## Crystals that contain silicon: effective electron mass and volume per atom

The following table gives effective electron mass and volume per atom for 9 crystals that contain silicon. The values were obtained from PBEsol calculations performed with ABINIT 10.8.3. Mean atomic mass is included as a quantity fixed by the formula, independent of the calculations.

```
crystal    structure  mean atomic mass (u)  electron mass (mₑ)  volume per atom (Å³)
SiSn3O8          R-3                 42.68                0.17                  10.1
SnSiO4      P2_12_12                 35.13                0.27                   9.7
Si4SnC5         Imm2                 29.11                0.29                  11.3
SiGeO4       P-42_1m                 27.45                0.36                   8.6
SiSnC2O8        Imm2                 24.90                0.41                  11.5
Mg4SiSnO8       P3m1                 26.57                0.42                  11.3
SiC             P3m1                 20.05                0.45                  10.3
HfSiC2        P6_3mc                 57.65                0.50                  12.9
SnSiO4           I-4                 35.13                0.61                  17.8
```

The effective electron mass ranges from 0.17 mₑ for SiSn3O8 to 0.61 mₑ for SnSiO4 (I-4). The table shows a tendency for effective electron mass and volume per atom to increase together: where the effective electron mass is larger, the volume per atom is mostly larger. SiGeO4 and SiSn3O8 run against this tendency. The effective electron mass of SiGeO4 is larger (0.36 mₑ against 0.17 mₑ), yet its volume per atom is smaller (8.6 Å³ against 10.1 Å³). The comparison of SiC with SiSnC2O8 yields a further exception. Of the two, SiC has the larger effective electron mass, 0.45 mₑ as opposed to 0.41 mₑ. Its volume per atom, however, is smaller: 10.3 Å³ for SiC against 11.5 Å³ for SiSnC2O8.